## Overview of crystals of space group P4/nmm that contain antimony with calculated lattice parameter a, density and formation energy

This table gives calculated values, not measured ones: the lattice parameter a, density and formation energy of 6 crystals of space group P4/nmm that contain antimony, obtained with LDA in SIESTA 5.4.2. The calculations do not produce the mean atomic mass. It comes directly from the chemical formula.

| crystal | a (Å) | mean atomic mass (u) | density (g/cm³) | formation energy (eV/atom) |
|---|---|---|---|---|
| GaSb | 3.175 | 95.7 | 7.0 | 0.16 |
| Sb2PIO | 3.919 | 83.5 | 5.6 | −0.65 |
| Sb2PBrO | 3.905 | 74.1 | 5.8 | −0.73 |
| Sb2PClO | 3.886 | 65.2 | 5.4 | −0.78 |
| Sb2POF | 3.851 | 61.9 | 6.1 | −1.07 |
| NaMgSb | 4.562 | 56.4 | 3.6 | −0.54 |

In general, the lattice parameter a falls as the density rises, although not in every case. Counter to this tendency, the lattice parameter a of Sb2PIO (3.919 Å) is larger than that of Sb2PClO (3.886 Å), even though the density of Sb2PIO is higher (5.6 g/cm³ vs 5.4 g/cm³). NaMgSb has the largest lattice parameter a in the table, at 4.562 Å, and GaSb the smallest, at 3.175 Å. Replacing one element by the next heavier one in its group raises the lattice parameter a at each step: Sb2PClO 3.886 Å, Sb2PBrO 3.905 Å, Sb2PIO 3.919 Å. LDA usually gives volumes slightly smaller than measured, and so densities slightly too high.